## Electron affinity, ionisation energy and band gap of films with (110) faces

Using GPAW 26.7.0 and revPBE, the electron affinity, ionisation energy and band gap were calculated for 9 films with (110) faces, as listed in the table below. Before these calculations, all structures had been relaxed with PBEsol.

```
crystal	crystal structure	film	electron affinity (eV)	ionisation energy (eV)	band gap (eV)
ZrO2(110)	I4_1/amd	7.1 Å	2.7	5.775	3.1
CaYAsS(110)	P4/mmm	11.4 Å	3.5	3.864	0.3
NaCl(110)	rock salt	7.9 Å	1.7	6.217	4.5
Cd2Ge2BiAs3(110)	–	8 Å, Bi at the surface	3.9	4.293	0.4
AlN(110)	zinc blende	10.8 Å	2.8	5.453	2.7
ScInN2(110)	P4/mmm	9.1 Å	3.6	3.719	0.1
CsCl(110)	CsCl type	14.4 Å	0.9	5.312	4.4
WSnTe2S2(110)	Imm2	5.4 Å	4.5	5.006	0.5
GaP(110)	zinc blende	5.8 Å	4.8	5.274	0.4
```

Crystals with a larger band gap mostly have a higher ionisation energy as well. CsCl(110) and ZrO2(110) go against this: CsCl(110) has a band gap of 4.4 eV and ZrO2(110) one of 3.1 eV, but the ionisation energy is 5.312 eV for CsCl(110) and 5.775 eV for ZrO2(110), so that of CsCl(110) is lower.